Crystals of space group P-6m2: density and volume per atom

I calculated the density and volume per atom of 13 crystals of space group P-6m2 with PBE. The program used was the unnamed code. The results are collected in the table.

```
crystal	density (g/cm³)	volume per atom (Å³)
Pd4B	10.17	14.3
Ru3B2	9.66	11.2
NbAl2N3	4.59	11.4
Co3Ru2	10.29	12.2
TaTl3Ag3	11.50	23.1
Ni2Cu	8.93	11.2
TiSn2Te3	6.75	27.4
C	3.50	5.7
Ru5B3	10.04	11.1
Ti2W	9.22	16.8
Si3Ge2	4.61	16.5
CsH5	2.44	15.7
Ru2Si	7.75	16.4
```

I could not find a clear trend between the density and the volume per atom in this table. Mass per atom over volume per atom gives the density. In our units these are u and Å³. The factor 1.6605 turns the quotient into g/cm³.